# Calculated band gaps for crystals that contain tin

For 15 crystals that contain tin, the band gaps were calculated with SCAN using VASP, and the results are collected in the table below. The crystal structures had been relaxed with LDA before these calculations were carried out. Unlike the other columns, the mean atomic mass was not calculated. It is fixed by the formula of each crystal. Calculations of this kind do not tell us whether all of these crystals can actually be made, and some of them exist only on paper.

```
crystal    structure  band gap (eV)  mean atomic mass (u)
Ca2TiSnO6       I4/m          3.821                 34.27
Sr2TiSnO6       I4/m          3.696                 43.78
Hf2GeSnO8         Pm          3.400                 56.36
HfGe2SnO8        P-1          2.826                 47.54
K2SnCl6        Fm-3m          2.732                 45.51
HfGeSn2O8        P-1          2.674                 51.38
Zr2GeSnO8       Immm          2.492                 41.81
SnPbTe2         R-3m          0.281                145.28
GeSnPb2C2       P3m1          0.000                104.96
Sr2RuSnO6     P4/mmm          0.000                 49.10
Ta3Sn          Pm-3n          0.000                165.39
V2GeSnC2        P3m1          0.000                 52.87
SnTe2          Fd-3m          0.000                124.64
Hf2GeSnC2       P3m1          0.000                 95.39
Ba6GeSnO2     P4/mmm          0.000                104.73
```

The mean band gap is 2.364 eV among the 8 crystals that contain oxygen and 0.430 eV among the remainder. Crystals with a larger band gap tend to have a lower mean atomic mass, although the trend is not perfect. The trend does not hold everywhere. Compare Hf2GeSnO8 and Zr2GeSnO8, with a band gap of 3.400 eV and 2.492 eV respectively. Although Hf2GeSnO8 has the larger band gap, its mean atomic mass of 56.36 u is higher than the 41.81 u found for Zr2GeSnO8.